**Calculated density, minimum direct gap and volume per atom of crystals that contain vanadium**

For 6 crystals that contain vanadium, the table gives density, minimum direct gap and volume per atom as calculated with r2SCAN+D3(BJ) in VASP. The mean atomic mass follows directly from each formula.

| crystal | structure | density (g/cm³) | minimum direct gap (eV) | mean atomic mass (u) | volume per atom (Å³) |
|---|---|---|---|---|---|
| TaNb2VO10 | Pm | 5.77 | 2.470 | 41.26 | 11.9 |
| VS4 | C2/c | 2.89 | 1.086 | 35.84 | 20.6 |
| VO4 | C2/c | 3.35 | 1.556 | 22.99 | 11.4 |
| VBiC2 | P6_3mc | 6.90 | 0.822 | 70.99 | 17.1 |
| V2O5 | P2_1/m | 3.86 | 2.058 | 25.98 | 11.2 |
| VReMo2S8 | Imm2 | 5.42 | 1.197 | 57.13 | 17.5 |

At 2.470 eV, the minimum direct gap of TaNb2VO10 is the largest in the table. At 0.822 eV, that of VBiC2 is the smallest. A larger volume per atom tends to go with a smaller minimum direct gap. Exceptions exist. For TaNb2VO10, the volume per atom is 11.9 Å³ and the minimum direct gap 2.470 eV, for VO4 they are 11.4 Å³ and 1.556 eV, so the volume per atom of TaNb2VO10 is larger while its minimum direct gap is larger. For the 3 crystals that contain oxygen, the mean minimum direct gap is 2.028 eV. For the rest it is 1.035 eV.